## Calculated bulk modulus, elastic constant C11, volume per atom and minimum optical phonon frequency for crystals of three elements

MACE-MPA-0 calculations in MACE 0.3.16 gave the bulk modulus, elastic constant C11, volume per atom and minimum optical phonon frequency listed here for 9 crystals of three elements.

| crystal | structure | bulk modulus (GPa) | C11 (GPa) | volume per atom (Å³) | min. optical phonon at Γ (cm⁻¹) |
|---|---|---|---|---|---|
| SiGeO4 | F-43m | 128 | 158 | 19.183 | -120.49 |
| SnPb3O | Pm-3m | 64 | 98 | 26.086 | -53.38 |
| Sc5CoSb3 | P6_3/mcm | 68 | 135 | 21.292 | 28.20 |
| RuPbO4 | P-42_1m | 119 | 156 | 12.974 | 32.86 |
| SrSi2Ge2 | P-3m1 | 46 | 60 | 22.886 | 46.85 |
| Cu9Pt2Rh | P4/mmm | 149 | 185 | 12.888 | 69.23 |
| GaFe2Si | P-6m2 | 137 | 261 | 14.011 | 81.68 |
| V3Al3N8 | P-6 | 135 | 177 | 12.837 | 89.69 |
| Cu2GeO4 | I-42m | 86 | 183 | 12.513 | 100.61 |

Of all entries, Cu2GeO4 has the highest minimum optical phonon frequency (100.61 cm⁻¹) and SiGeO4 the lowest minimum optical phonon frequency (-120.49 cm⁻¹). Crystals with a larger volume per atom mostly have a lower minimum optical phonon frequency. SrSi2Ge2 goes against this: its volume per atom is larger than that of SiGeO4 (22.886 Å³ against 19.183 Å³), yet its minimum optical phonon frequency is higher (46.85 cm⁻¹ against -120.49 cm⁻¹). The 4 crystals that contain oxygen have a mean minimum optical phonon frequency of -10.10 cm⁻¹, the others one of 63.13 cm⁻¹.

In this table a negative frequency denotes an imaginary mode. Its presence means the structure is unstable as given.